For each of 6 point defects in crystals that contain oxygen, the change in volume per atom and distance to the site's neighbours were calculated with PBEsol in SIESTA 5.4.2 and entered in the table below.

```
crystal,crystal structure,defect,change in volume (%),mean distance to neighbours (Å)
CdO,rock salt,"F-doped, cell of 32 atoms",1.331,2.44
Si3Bi2O9,P6_3/m,"Se-doped, cell of 28 atoms",7.638,2.26
RuBiO3,R3c,16.7% P,12.162,2.24
LiScBi2O7,C2,7.14% N,0.753,2.23
Ag2O,P4_2/nnm,"25% N, −0.8% biaxial strain in the (001) plane",-1.726,2.01
Ta2O5,Pmmn,5% N,0.512,1.97
```

Of the crystals in the table, RuBiO3 with 16.7% P has the largest change in volume per atom, at 12.162 %, and Ag2O with 25% N the smallest, at −1.726 %. Sorting the table by distance to the site's neighbours shows the change in volume per atom increasing for the most part.

F-doped CdO and RuBiO3 with 16.7% P do not fit the pattern. With 2.44 Å, F-doped CdO has a larger distance to the site's neighbours than RuBiO3 with 16.7% P with 2.24 Å, yet the change in volume per atom of F-doped CdO (1.331 %) is smaller than that of RuBiO3 with 16.7% P (12.162 %). The 3 crystals that contain bismuth have a mean change in volume per atom of 6.851 %, the remainder one of 0.039 %.